**Young's modulus and longitudinal speed of sound of crystals that contain chromium**

Calculated values, MACE-MPA-0 in MACE: Young's modulus and longitudinal speed of sound for 18 crystals that contain chromium, one row per crystal.

```json
[
  {"crystal": "Cr2FeTe4", "structure": "spinel", "Young's modulus (GPa)": 48.9, "longitudinal speed of sound (km/s)": 3.31},
  {"crystal": "Hf4Cr2BN", "structure": "P-3m1", "Young's modulus (GPa)": 109.6, "longitudinal speed of sound (km/s)": 3.73},
  {"crystal": "CrFeCo2N4", "structure": "Cm", "Young's modulus (GPa)": 98.9, "longitudinal speed of sound (km/s)": 4.69},
  {"crystal": "Ta4VCr2N7", "structure": "C2/m", "Young's modulus (GPa)": 166.6, "longitudinal speed of sound (km/s)": 5.15},
  {"crystal": "Ta3NbCr8", "structure": "P3m1", "Young's modulus (GPa)": 203.0, "longitudinal speed of sound (km/s)": 5.52},
  {"crystal": "Li2NbCr3O8", "structure": "R-3m", "Young's modulus (GPa)": 116.3, "longitudinal speed of sound (km/s)": 6.23},
  {"crystal": "TiCrH", "structure": "Amm2", "Young's modulus (GPa)": 151.0, "longitudinal speed of sound (km/s)": 6.39},
  {"crystal": "LaYCr2O6", "structure": "R3", "Young's modulus (GPa)": 200.0, "longitudinal speed of sound (km/s)": 6.71},
  {"crystal": "CrMoCN", "structure": "Cm", "Young's modulus (GPa)": 239.7, "longitudinal speed of sound (km/s)": 6.77},
  {"crystal": "Cr2Fe2C", "structure": "P4/mmm", "Young's modulus (GPa)": 269.8, "longitudinal speed of sound (km/s)": 6.82},
  {"crystal": "NbCrW2C4", "structure": "Pmm2", "Young's modulus (GPa)": 388.7, "longitudinal speed of sound (km/s)": 6.93},
  {"crystal": "Cr5Mo3", "structure": "P4/mmm", "Young's modulus (GPa)": 278.3, "longitudinal speed of sound (km/s)": 7.02},
  {"crystal": "CrMoP2", "structure": "P-6m2", "Young's modulus (GPa)": 306.6, "longitudinal speed of sound (km/s)": 7.48},
  {"crystal": "Ti2Cr2CN3", "structure": "Cmm2", "Young's modulus (GPa)": 312.1, "longitudinal speed of sound (km/s)": 8.05},
  {"crystal": "ZrTi5CrN7", "structure": "I4mm", "Young's modulus (GPa)": 313.8, "longitudinal speed of sound (km/s)": 8.29},
  {"crystal": "CrSi2", "structure": "I4/mmm", "Young's modulus (GPa)": 352.3, "longitudinal speed of sound (km/s)": 8.91},
  {"crystal": "CrMo2N3", "structure": "P-3m1", "Young's modulus (GPa)": 497.2, "longitudinal speed of sound (km/s)": 8.95},
  {"crystal": "TiCrC2", "structure": "P4/mmm", "Young's modulus (GPa)": 390.9, "longitudinal speed of sound (km/s)": 9.17}
]
```

I get the lowest longitudinal speed of sound for Cr2FeTe4 (3.31 km/s) and the highest longitudinal speed of sound for TiCrC2 (9.17 km/s). Crystals with a higher Young's modulus mostly have a higher longitudinal speed of sound as well, though not in every case.

I note NbCrW2C4 as an exception. Against Ti2Cr2CN3, it has the higher Young's modulus (388.7 GPa against 312.1 GPa), while its longitudinal speed of sound is lower (6.93 km/s against 8.05 km/s). Ta4VCr2N7 and Li2NbCr3O8 also go against the trend. Ta4VCr2N7 has the higher Young's modulus of the two (166.6 GPa against 116.3 GPa), but its longitudinal speed of sound is lower than that of Li2NbCr3O8 (5.15 km/s against 6.23 km/s).